Calculated values of the Poisson's ratio and elastic constant C13 for 6 crystals that contain aluminium are summarized below. The calculations used MEAM as implemented in LAMMPS.

```
crystal	structure	Poisson's ratio	C13 (GPa)
MgAl	R-3m	0.2959	36
Al3Co	P4/mmm	0.3092	80
Al3Co	P-6m2	0.3503	82
AlNi	R-3m	0.3027	130
AlPd8	I4/mmm	0.3897	173
AlN	wurtzite	0.3649	177
```

The Poisson's ratio ranges from 0.2959 for MgAl to 0.3897 for AlPd8. In general, the elastic constant C13 is higher where the Poisson's ratio is higher, with some exceptions. Al3Co (P4/mmm) runs against this trend. Its Poisson's ratio is higher than that of AlNi (0.3092 against 0.3027), yet its elastic constant C13 is lower (80 GPa against 130 GPa).